Here we collect 12 crystals that contain zirconium. For each one the table gives the density of states near the Fermi level and volume per atom, calculated with vdW-DF-cx using SIESTA 5.4.2.

```
crystal            DOS within 0.2 eV of the Fermi level (states/eV per atom)  volume per atom (Å³)
Zr2NbN3 (Immm)                                                          0.36                  11.5
ZrIn (CsCl type)                                                        1.28                  21.9
ZrSi (Pnma)                                                             0.26                  17.5
ZrAuPb2 (P4/nmm)                                                        0.60                  23.2
ZrNbO4 (P-4m2)                                                          0.65                  10.8
ZrTiSi2 (Cmmm)                                                          0.54                  16.2
ZrSi2 (Cmcm)                                                            0.24                  16.6
ZrPdPb2 (P4/nmm)                                                        0.48                  22.4
ZrTaSi2Ge2 (C2)                                                         0.27                  16.2
ZrHfN2 (C2/m)                                                           0.26                  11.7
ZrTa2Nb2N5 (R-3m)                                                       0.42                  10.9
ZrVSi2 (Immm)                                                           0.56                  15.6
```

- Among these crystals, ZrAuPb2 has the largest volume per atom (23.2 Å³) and ZrNbO4 the smallest (10.8 Å³).
- We do not see any clear link between density of states near the Fermi level and volume per atom for these crystals.
- Taking only the 3 crystals that contain niobium, the mean volume per atom comes to 11.1 Å³. The rest of the table gives 17.9 Å³.